### Computed band gaps across crystals with the wurtzite structure

The table below lists the band gaps of 11 crystals with the wurtzite structure, calculated with TASK in VASP 6.6.1. All geometries come from an earlier relaxation with r2SCAN. No calculation is behind the mean atomic mass. It is fixed by the formula.

| crystal | band gap (eV) | mean atomic mass (u) |
|---|---|---|
| InAs | 0.607 | 95 |
| SiGe | 1.038 | 50 |
| CdSe | 2.049 | 96 |
| HgSe | 0.000 | 140 |
| AlN | 5.993 | 20 |
| ZnSe | 2.950 | 72 |
| GaP | 2.272 | 50 |
| AlAs | 2.913 | 51 |
| InBi | 0.000 | 162 |
| InN | 0.553 | 64 |
| InSb | 0.299 | 118 |

Mean atomic mass and band gap tend to move in opposite directions here, with some exceptions. Compare ZnSe with SiGe. The mean atomic mass of ZnSe is higher (72 u against 50 u), yet its band gap (2.950 eV) is larger than that of SiGe (1.038 eV). Of the crystals in the table, 4 contain indium. Their mean band gap is 0.365 eV, compared with 2.459 eV for the remainder.